## Films with (100) faces that contain tellurium: calculated density of states near the Fermi level and work function

The density of states near the Fermi level and work function given below for 6 films with (100) faces that contain tellurium come from calculations with r2SCAN+SOC in the unnamed code. Each structure was first relaxed with r2SCAN, and these calculations started from the result.

```
crystal        crystal structure    film  DOS within 0.2 eV of the Fermi level (states/eV per atom)  work function (eV)
Cu2SnTe3(100)               Imm2   8.6 Å                                                      0.477               5.090
Cu2SiTe3(100)               Imm2   8.4 Å                                                      0.162               4.896
La2SbTe3(100)             P4/nmm  11.1 Å                                                      0.451               4.679
In3SbTe2(100)               Immm   6.5 Å                                                      0.507               4.373
ThSbTe(100)               P4/nmm  10.9 Å                                                      0.420               4.048
La4InTe3(100)             I4/mmm   9.6 Å                                                      0.468               3.046
```

At one end of the range sits In3SbTe2(100), whose density of states near the Fermi level is 0.507 states/eV per atom, and at the other end sits Cu2SiTe3(100), with 0.162 states/eV per atom. The density of states near the Fermi level does not follow the work function in any evident way here.